Crystals that contain tungsten: transverse speed of sound and minimum optical phonon frequency

The numbers below are calculated, not measured: transverse speed of sound and minimum optical phonon frequency for 9 crystals that contain tungsten, obtained with SevenNet-0 in SevenNet.

```json
[
  {"crystal": "Ni2W (Cmcm)", "transverse speed of sound (km/s)": 2.102, "min. optical phonon at Γ (cm⁻¹)": 102.32},
  {"crystal": "TaCo6W (P4/mmm)", "transverse speed of sound (km/s)": 2.413, "min. optical phonon at Γ (cm⁻¹)": 83.40},
  {"crystal": "W2MoSi6 (Fmmm)", "transverse speed of sound (km/s)": 2.706, "min. optical phonon at Γ (cm⁻¹)": 78.82},
  {"crystal": "TaCuW2 (P4mm)", "transverse speed of sound (km/s)": 1.353, "min. optical phonon at Γ (cm⁻¹)": 77.74},
  {"crystal": "NbWSi2 (Pmc2_1)", "transverse speed of sound (km/s)": 2.344, "min. optical phonon at Γ (cm⁻¹)": 76.43},
  {"crystal": "W2MoSi6 (C222)", "transverse speed of sound (km/s)": 2.193, "min. optical phonon at Γ (cm⁻¹)": 75.92},
  {"crystal": "ScCuW2O8 (P2)", "transverse speed of sound (km/s)": 2.249, "min. optical phonon at Γ (cm⁻¹)": 73.47},
  {"crystal": "CdCuW2O8 (P2)", "transverse speed of sound (km/s)": 2.006, "min. optical phonon at Γ (cm⁻¹)": 65.84},
  {"crystal": "TiTa4WC6 (C2/m)", "transverse speed of sound (km/s)": 2.806, "min. optical phonon at Γ (cm⁻¹)": 63.68}
]
```

The minimum optical phonon frequency ranges from 63.68 cm⁻¹ for TiTa4WC6 up to 102.32 cm⁻¹ for Ni2W. Sorting by minimum optical phonon frequency doesn't put the transverse speed of sound values in any recognisable order for this table. The minimum optical phonon frequency hardly separates W2MoSi6 (Fmmm) (78.82 cm⁻¹) from TaCuW2 (77.74 cm⁻¹), but the transverse speed of sound does: 2.706 km/s for the first and 1.353 km/s for the second.